**Computed densities for crystals of space group Im-3m that contain tellurium**

The table lists the calculated densities of 10 crystals of space group Im-3m that contain tellurium, obtained with PBE in VASP. Mean atomic masses are taken from the formulas, not from the calculations.

```json
[
  {"crystal": "Bi4Te", "mean atomic mass (u)": 192.7, "density (g/cm³)": 8.5},
  {"crystal": "Hf4Te", "mean atomic mass (u)": 168.3, "density (g/cm³)": 10.4},
  {"crystal": "Cd3Pb4Te", "mean atomic mass (u)": 161.7, "density (g/cm³)": 9.1},
  {"crystal": "CdTe4", "mean atomic mass (u)": 124.6, "density (g/cm³)": 6.1},
  {"crystal": "CdTe3", "mean atomic mass (u)": 123.8, "density (g/cm³)": 6.7},
  {"crystal": "SrTe7", "mean atomic mass (u)": 122.6, "density (g/cm³)": 6.9},
  {"crystal": "BeTe3", "mean atomic mass (u)": 98.0, "density (g/cm³)": 6.0},
  {"crystal": "Mg3Te", "mean atomic mass (u)": 50.1, "density (g/cm³)": 2.9},
  {"crystal": "Be4TeSe3", "mean atomic mass (u)": 50.1, "density (g/cm³)": 5.2},
  {"crystal": "Mg7Te", "mean atomic mass (u)": 37.2, "density (g/cm³)": 2.6}
]
```

The density is highest for Hf4Te (10.4 g/cm³) and lowest for Mg7Te (2.6 g/cm³). In general, the mean atomic mass is higher for crystals whose density is higher. SrTe7 runs against this tendency: its density is higher than that of CdTe4 (6.9 g/cm³ vs. 6.1 g/cm³), but its mean atomic mass is lower (122.6 u vs. 124.6 u). CdTe4 has the heavier atoms but also the larger volume per atom, 33.7 Å³ compared with 29.5 Å³ for SrTe7. This is why it is less dense than SrTe7.